All values in the table are calculated. They cover the Young's modulus, linear thermal expansion coefficient at 300 K, volume per atom and elastic constant C44 of 8 crystals of two elements and come from PBEsol runs in VASP.

| crystal | Young's modulus (GPa) | linear thermal expansion at 300 K (×10⁻⁶/K) | volume per atom (Å³) | C44 (GPa) |
|---|---|---|---|---|
| ScB2 (P6/mmm) | 454 | 5.65 | 9.856 | 194 |
| Rh2P (antifluorite) | 257 | 7.12 | 13.737 | 56 |
| GaP (rock salt) | 88 | 19.12 | 16.499 | 19 |
| Ga2S3 (R-3c) | 85 | 11.14 | 17.955 | 21 |
| Hg2Pd (P4/mmm) | 74 | 11.69 | 21.769 | 36 |
| Si2Sn (P3m1) | 103 | 3.47 | 24.523 | 38 |
| GeSn (P-3m1) | 55 | 3.99 | 28.636 | 21 |
| BaMg2 (P6_3/mmc) | 36 | 23.12 | 32.358 | 13 |

The linear thermal expansion coefficient at 300 K ranges from 3.47 ×10⁻⁶/K for Si2Sn to 23.12 ×10⁻⁶/K for BaMg2. In most cases a crystal with a larger linear thermal expansion coefficient at 300 K has a lower elastic constant C44. The tendency does not hold for ScB2 against Si2Sn: the linear thermal expansion coefficient at 300 K is larger for ScB2 (5.65 ×10⁻⁶/K against 3.47 ×10⁻⁶/K), whereas its elastic constant C44 is higher (194 GPa against 38 GPa). Rh2P and GeSn go against the tendency too. Although the linear thermal expansion coefficient at 300 K of Rh2P (7.12 ×10⁻⁶/K) is larger than that of GeSn (3.99 ×10⁻⁶/K), the elastic constant C44 of Rh2P (56 GPa) is higher than that of GeSn (21 GPa).